We calculated the density and mean nearest-neighbour distance of 12 crystals that contain silicon. The calculations used SevenNet-0 and were run in SevenNet. The mean atomic mass comes from the formula, not from the calculations.

```
crystal	structure	mean atomic mass (u)	density (g/cm³)	mean nearest-neighbour distance (Å)
HfSi2GeO8	C2	36.3	3.131	1.6655
SiGeO4	C2	27.5	2.780	1.6804
ZrSiGe2O8	P3	32.7	2.691	1.7153
Hf3SiO8	Immm	57.6	8.316	1.9284
TaSi5Ge2C4	P3m1	42.9	5.194	2.0116
Be4Si3GeAs4P4	Cm	38.5	3.525	2.2202
Si5GeSn2	Cm	56.3	3.913	2.4447
CeCo2Si2	I4/mmm	62.8	6.859	2.4518
Si2Ge3Pb	Imm2	80.2	5.206	2.5001
Nb4NiSi	P4/mcc	76.4	7.828	2.5842
LaAu2Si2	I4/mmm	117.8	9.823	2.6506
Sr6SiGeO2	Pmma	65.8	4.163	2.6931
```

As a tendency, the mean atomic mass is higher in crystals whose mean nearest-neighbour distance is larger. Be4Si3GeAs4P4 and Hf3SiO8 break the tendency. With 2.2202 Å, Be4Si3GeAs4P4 has a larger mean nearest-neighbour distance than Hf3SiO8, which has 1.9284 Å. Yet the mean atomic mass of Be4Si3GeAs4P4, 38.5 u, is lower than that of Hf3SiO8, 57.6 u. The mean nearest-neighbour distance is largest for Sr6SiGeO2 (2.6931 Å) and smallest for HfSi2GeO8 (1.6655 Å).